The table below lists the Young's modulus and Poisson's ratio of 12 crystals of space group C2, all calculated with PET-MAD-S 1.6 in UPET.

| crystal | Young's modulus (GPa) | Poisson's ratio |
|---|---|---|
| Sc4ZnCdSe8 | 26.6 | 0.3333 |
| Ga2Cu2TeS3 | 80.8 | 0.3075 |
| Ge3Sn3N8 | 178.6 | 0.2891 |
| In2Au2SeS3 | 31.4 | 0.2722 |
| Si3Ge3P8 | 92.5 | 0.2629 |
| Na5LiBr2Cl4 | 37.3 | 0.2624 |
| Al2AsP | 108.7 | 0.2513 |
| Ta3NbAs3P | 243.8 | 0.2506 |
| Al4N3F3 | 209.0 | 0.2299 |
| ZrTiSi2Ge2 | 187.2 | 0.2186 |
| Nb2VCN2 | 478.1 | 0.2091 |
| Ti2Ta2NbVSi12 | 314.7 | 0.1608 |

The Young's modulus and the Poisson's ratio broadly move in opposite directions: the crystals with a higher Young's modulus are, for the most part, those with a lower Poisson's ratio. This does not hold for every pair. Although the Young's modulus of Ge3Sn3N8 (178.6 GPa) is higher than that of Na5LiBr2Cl4 (37.3 GPa), the Poisson's ratio of Ge3Sn3N8 is higher: 0.2891 against 0.2624. Looking down the Young's modulus column, the values run from 26.6 GPa for Sc4ZnCdSe8 up to 478.1 GPa for Nb2VCN2. The 3 crystals that contain niobium have a mean Young's modulus of 345.5 GPa, while the others average 105.8 GPa.